Computed minimum direct gap, ionisation energy and mean nearest-neighbour distance for films with (100) faces

Here are 10 films with (100) faces. We calculated their minimum direct gap, ionisation energy and mean nearest-neighbour distance with PBEsol, using VASP 6.6.1.

| crystal | crystal structure | film | minimum direct gap (eV) | ionisation energy (eV) | mean nearest-neighbour distance (Å) |
|---|---|---|---|---|---|
| NaMgSb(100) | P4/nmm | 11.5 Å | 0.81 | 4.2 | 2.923 |
| HfO2(100) | – | 12 Å, O at the surface | 4.04 | 7.7 | 2.015 |
| Cd2TeSe(100) | Pmn2_1 | 6.7 Å | 1.75 | 5.6 | 2.640 |
| AlGaO3(100) | C2/m | 5.8 Å | 3.10 | 6.9 | 1.839 |
| Al3Ga2As4P(100) | I-4m2 | 4.0 Å | 1.84 | 5.5 | 2.372 |
| ScTaO4(100) | I-4m2 | 7.8 Å | 3.71 | 7.1 | 1.940 |
| BaSrO4(100) | Pmn2_1 | 5.1 Å | 2.45 | 3.4 | 1.841 |
| Y2Sc3N5(100) | – | 10 Å, Y at the surface | 0.38 | 3.1 | 2.137 |
| NbPO5(100) | P4/nmm | 16.1 Å | 2.60 | 7.7 | 1.606 |
| MgGeO3(100) | C2/m | 5.3 Å | 1.90 | 6.5 | 1.862 |

- Now compare the ionisation energy with the minimum direct gap. A higher ionisation energy mostly comes with a larger minimum direct gap.
- Here's an exception. The ionisation energy of Cd2TeSe(100), 5.6 eV, is higher than the 3.4 eV of BaSrO4(100). Even so, the minimum direct gap of Cd2TeSe(100) is smaller: 1.75 eV, where BaSrO4(100) has 2.45 eV.
- For the minimum direct gap, the two ends are HfO2(100) at 4.04 eV and Y2Sc3N5(100) at 0.38 eV.
- Average the minimum direct gap over the 6 crystals that contain oxygen. You get 2.97 eV. Over the rest, 1.20 eV.